The following table contains 14 point defects in crystals that contain oxygen. For each, the maximum shift of a host atom, maximum gap near the Fermi level and defect formation energy were computed with PBEsol in Quantum ESPRESSO 7.5.

| crystal | crystal structure | defect | max. shift of a host atom (Å) | max. gap near the Fermi level (eV) | defect formation energy (eV) |
|---|---|---|---|---|---|
| YSc2AlO6 | Cm | Y-on-Sc antisite (site 1 of 2), cell of 30 atoms | 0.20 | 3.83 | 0.48 |
| BaTiSi3O9 | P-6c2 | Ti-on-Si antisite, cell of 28 atoms | 0.22 | 3.30 | −0.05 |
| ZrHf2TiO8 | I-42m | Hf vacancy, cell of 23 atoms | 0.82 | 3.15 | 15.44 |
| La2O3 | P-3m1 | O vacancy (4-fold site), +1.5% biaxial strain in the (0001) plane, cell of 29 atoms | 0.09 | 2.98 | 0.85 |
| HfTiO4 | Pmc2_1 | O vacancy (next to 2 Ti), cell of 23 atoms | 0.15 | 2.79 | 6.04 |
| TiO2 | P4_2/mnm | Li interstitial, cell of 25 atoms | 0.21 | 2.12 | −1.20 |
| MgZnO2 | P-4m2 | O vacancy, cell of 31 atoms | 0.24 | 2.10 | 4.78 |
| Ta2O5 | C2/c | O vacancy (site 3 of 3), cell of 27 atoms | 0.13 | 2.09 | 2.39 |
| BaSrTi2O6 | Cm | Ti vacancy (site 2 of 2), cell of 29 atoms | 0.19 | 1.71 | 14.95 |
| ZrTiPb2O6 | Pmm2 | Ti interstitial, cell of 31 atoms | 0.87 | 1.60 | 1.34 |
| TiSiO4 | Cmmm | O vacancy (next to 1 Si and 2 Ti), cell of 23 atoms | 0.32 | 1.60 | 4.91 |
| Ga2CdO4 | spinel | Cd vacancy, cell of 27 atoms | 0.06 | 1.57 | 5.48 |
| MgGa2O4 | Imma | O vacancy (next to 3 Ga and 1 Mg), cell of 27 atoms | 0.26 | 1.41 | 4.97 |
| LiCu3O2 | R-3m | O interstitial, cell of 25 atoms | 0.61 | 0.51 | −0.20 |

In this table, the maximum gap near the Fermi level shows no clear dependence on the maximum shift of a host atom. No crystal in the table exceeds the maximum shift of a host atom of the Ti interstitial in ZrTiPb2O6, which is 0.87 Å, and none falls below that of the Cd vacancy in Ga2CdO4, which is 0.06 Å. All defects are treated as neutral, and their energies refer to atoms exchanged with the pure elements.